## Mean nearest-neighbour distance and surface energy across a set of films with (100) faces

The entries of the following table give the mean nearest-neighbour distance and surface energy of 14 films with (100) faces, as computed with MACE-MPA-0 in MACE.

```json
[
  {"crystal": "YScSb(100)", "crystal structure": "P4/nmm", "film": "8.6 Å", "mean nearest-neighbour distance (Å)": 3.068, "surface energy (J/m²)": 1.00},
  {"crystal": "ZrTe(100)", "crystal structure": "Pnma", "film": "3.7 Å", "mean nearest-neighbour distance (Å)": 2.892, "surface energy (J/m²)": 1.12},
  {"crystal": "Sc2GeTe4(100)", "crystal structure": "I-4m2", "film": "8.9 Å", "mean nearest-neighbour distance (Å)": 2.826, "surface energy (J/m²)": 0.21},
  {"crystal": "CuAu2Pt3(100)", "crystal structure": "C2/m", "film": "8.5 Å", "mean nearest-neighbour distance (Å)": 2.683, "surface energy (J/m²)": 1.45},
  {"crystal": "AlCu(100)", "crystal structure": "C2/m", "film": "3.8 Å", "mean nearest-neighbour distance (Å)": 2.557, "surface energy (J/m²)": 1.20},
  {"crystal": "Ti2Ni2SiGe(100)", "crystal structure": "Pmn2_1", "film": "5.6 Å", "mean nearest-neighbour distance (Å)": 2.390, "surface energy (J/m²)": 2.21},
  {"crystal": "FeSbAs(100)", "crystal structure": "Pmn2_1", "film": "6.0 Å", "mean nearest-neighbour distance (Å)": 2.356, "surface energy (J/m²)": 1.09},
  {"crystal": "ZnP2(100)", "crystal structure": "Pna2_1", "film": "18.4 Å", "mean nearest-neighbour distance (Å)": 2.248, "surface energy (J/m²)": 0.58},
  {"crystal": "HfSnO4(100)", "crystal structure": "Cmmm", "film": "13.5 Å", "mean nearest-neighbour distance (Å)": 2.050, "surface energy (J/m²)": 0.87},
  {"crystal": "HfO2(100)", "crystal structure": "P4_2/nmc", "film": "14.2 Å", "mean nearest-neighbour distance (Å)": 2.042, "surface energy (J/m²)": 1.00},
  {"crystal": "Ta2O5(100)", "crystal structure": "Cmmm", "film": "5.8 Å", "mean nearest-neighbour distance (Å)": 1.925, "surface energy (J/m²)": 0.60},
  {"crystal": "YAl3N4(100)", "crystal structure": "C2/m", "film": "4.9 Å", "mean nearest-neighbour distance (Å)": 1.913, "surface energy (J/m²)": 1.90},
  {"crystal": "SiO2(100)", "crystal structure": "rutile", "film": "8.5 Å", "mean nearest-neighbour distance (Å)": 1.751, "surface energy (J/m²)": 0.98},
  {"crystal": "Al2BN3(100)", "crystal structure": "Cmc2_1", "film": "4.5 Å", "mean nearest-neighbour distance (Å)": 1.678, "surface energy (J/m²)": 2.42}
]
```

Comparing the surface energy with the mean nearest-neighbour distance across the table reveals no clear trend. The mean nearest-neighbour distance ranges from 1.678 Å for Al2BN3(100) to 3.068 Å for YScSb(100).